Table of band gaps for crystals that contain tin

We have now calculated the band gaps for 13 crystals that contain tin, using HSE06@PBE in GPAW, and the results are collected in the table. For the geometry, we relied on structures relaxed earlier with PBE+D3(BJ). The mean atomic mass is not a calculated result. It follows directly from the formula.

| crystal | structure | band gap (eV) | mean atomic mass (u) |
|---|---|---|---|
| W3SnSeS7 | P3m1 | 0.525 | 81.14 |
| ZnSnTeSe | R3m | 0.689 | 97.67 |
| Ge2SnSe3S3 | P31m | 0.826 | 66.34 |
| MgSn5O6 | Cm | 1.276 | 59.49 |
| ZrSn3S8 | P2/m | 1.342 | 58.65 |
| ZnSnO2 | P2_1/m | 1.777 | 54.02 |
| ZnSn3O4 | I4mm | 1.895 | 60.69 |
| BeSnS2 | Cm | 1.934 | 47.96 |
| MgSn3O4 | I4mm | 1.936 | 55.55 |
| SnPbCl6 | P312 | 3.348 | 67.33 |
| SnCl4 | P2/c | 3.607 | 52.10 |
| ZnSnF6 | Pm | 4.034 | 37.26 |
| BaSnF4 | P4/nmm | 4.473 | 55.34 |

On the whole, the mean atomic mass goes down as the band gap goes up, although some crystals may not fit the trend. A case that breaks the pattern is SnPbCl6 next to ZrSn3S8. Its band gap is larger, 3.348 eV compared with 1.342 eV, and still its mean atomic mass is higher, 67.33 u compared with 58.65 u.